Using MACE-MPA-0 as implemented in MACE 0.3.16, we computed the change in volume per atom and distance to the site's neighbours of 9 point defects in crystals that contain oxygen. The table below summarizes these values.

| crystal | crystal structure | defect | change in volume (%) | mean distance to neighbours (Å) |
|---|---|---|---|---|
| Ta2O5 | C2/c | 10% N | 1.76 | 1.9274 |
| BaZrO3 | P6_3/mmc | Cl-doped, cell of 30 atoms | 2.88 | 2.9214 |
| ZrHfSi2O8 | I-4m2 | Ga-doped, cell of 36 atoms | 1.79 | 1.8110 |
| NbPO5 | P4/nmm | Ge-doped, cell of 28 atoms | 4.11 | 1.7382 |
| HfSiGe2O8 | Cmmm | 6.25% N | 1.46 | 1.9481 |
| Ti3GeO8 | P2/m | 12.5% H | 2.56 | 2.1288 |
| MgZn5O6 | Cm | Cu-doped, cell of 36 atoms | -0.04 | 2.0316 |
| MgZn7O8 | P3m1 | Al-doped, cell of 48 atoms | -0.39 | 1.8130 |
| AlGaO3 | Cm | 16.7% Sn | 2.48 | 2.0982 |

Of all the entries, Cl-doped BaZrO3 reaches the largest distance to the site's neighbours, 2.9214 Å, whereas Ge-doped NbPO5 shows the smallest, 1.7382 Å. No clear connection between the change in volume per atom and the distance to the site's neighbours emerges from these values.